Please find below the mean nearest-neighbour distance, density and formation energy of 14 crystals of space group I4_1/amd, which I calculated with PBEsol in GPAW 26.7.0. The column for mean atomic mass requires no calculation, since it follows from the formula.

```
crystal  mean nearest-neighbour distance (Å)  density (g/cm³)  mean atomic mass (u)  formation energy (eV/atom)
Ge2Sn                                   2.55              5.5                  88.0                      0.0423
WMo                                     2.72             15.0                 139.9                      0.0006
VW                                      2.66             13.5                 117.4                     -0.0587
InCuSe2                                 2.60              7.0                  84.1                     -0.2539
InAgSe2                                 2.77              7.3                  95.2                     -0.3181
BaGe2                                   2.77              5.7                  94.2                     -0.5523
IrO2                                    1.97             10.4                  74.7                     -0.5857
RuO2                                    1.96              6.2                  44.4                     -0.9056
ZrHfC2                                  2.31              9.8                  73.4                     -0.9712
SbO2                                    2.13              5.5                  51.3                     -1.2137
CaTi2S4                                 2.45              3.3                  37.7                     -1.5445
ScAsO4                                  1.78              4.4                  30.6                     -2.2828
NbO2                                    2.00              6.0                  41.6                     -2.6263
TaO2                                    2.01             10.1                  71.0                     -2.6330
```

There is a general tendency for the mean atomic mass to be higher where the formation energy is higher. An exception can be seen in CaTi2S4, whose formation energy (-1.5445 eV/atom) is higher than that of TaO2 (-2.6330 eV/atom), while its mean atomic mass (37.7 u) is lower than that of TaO2 (71.0 u). The formation energy is highest for Ge2Sn and lowest for TaO2, at 0.0423 eV/atom and -2.6330 eV/atom.